We collect here the maximum zone-centre phonon frequency without LO shift, elastic constant C33, bulk modulus and Young's modulus of 17 crystals that contain lithium. Each value was computed with PET-OMat-S using UPET 0.3.1.

| crystal | structure | max. phonon at Γ, no LO shift (cm⁻¹) | C33 (GPa) | bulk modulus (GPa) | Young's modulus (GPa) |
|---|---|---|---|---|---|
| LiLa2ZnIn2 | P-6m2 | 353.1 | 35.74 | 39.7 | 41.7 |
| Li3P | P6_3/mmc | 478.7 | 111.21 | 39.9 | 81.3 |
| Li2FeCuO4 | I-4m2 | 540.9 | 178.22 | 130.9 | 202.0 |
| LiAgSnSb2 | P-4m2 | 225.5 | 39.78 | 37.9 | 34.6 |
| Li4AsCl | R-3m | 445.5 | 31.68 | 19.1 | 32.0 |
| BaCaLi2Bi2 | P-3m1 | 329.2 | 50.19 | 28.7 | 54.6 |
| BaCaLi2Sb2 | P-3m1 | 346.6 | 58.41 | 32.8 | 61.3 |
| Li2VS2 | P-4m2 | 409.8 | 47.86 | 34.9 | 40.0 |
| LiMgAs | P4/nmm | 411.3 | 95.45 | 52.1 | 94.0 |
| Li2ZnAg4Pb | R-3m | 293.2 | 94.46 | 57.5 | 41.3 |
| Li2TaAsO6 | R3 | 843.5 | 318.00 | 151.9 | 281.5 |
| LiY2ZnIn2 | P-6m2 | 389.6 | 62.26 | 52.4 | 73.9 |
| Li4InAgSn2 | R-3m | 329.2 | 83.14 | 37.2 | 35.8 |
| LiFeAsO4 | I-4 | 762.6 | 54.21 | 51.7 | 43.0 |
| Li6CoBi2 | P-62m | 385.1 | 72.60 | 24.7 | 35.2 |
| KLiSnN2 | P-4m2 | 524.1 | 78.39 | 52.0 | 56.2 |
| LiZrTa | P6_3/mmc | 422.6 | 220.65 | 91.8 | 98.6 |

The data show a tendency for the bulk modulus and the Young's modulus to move together. A crystal with a higher bulk modulus mostly has a higher Young's modulus. The trend does not hold for Li2ZnAg4Pb relative to Li3P. The bulk modulus is higher for Li2ZnAg4Pb (57.5 GPa) than for Li3P (39.9 GPa). The Young's modulus of Li2ZnAg4Pb (41.3 GPa) is nonetheless lower than that of Li3P (81.3 GPa). A further exception is LiLa2ZnIn2, which has a higher bulk modulus than BaCaLi2Sb2 (39.7 GPa against 32.8 GPa). Its Young's modulus, however, is lower, at 41.7 GPa against 61.3 GPa. A mean bulk modulus of 111.5 GPa is found for the 3 crystals that contain oxygen. The other crystals give a mean of 42.9 GPa.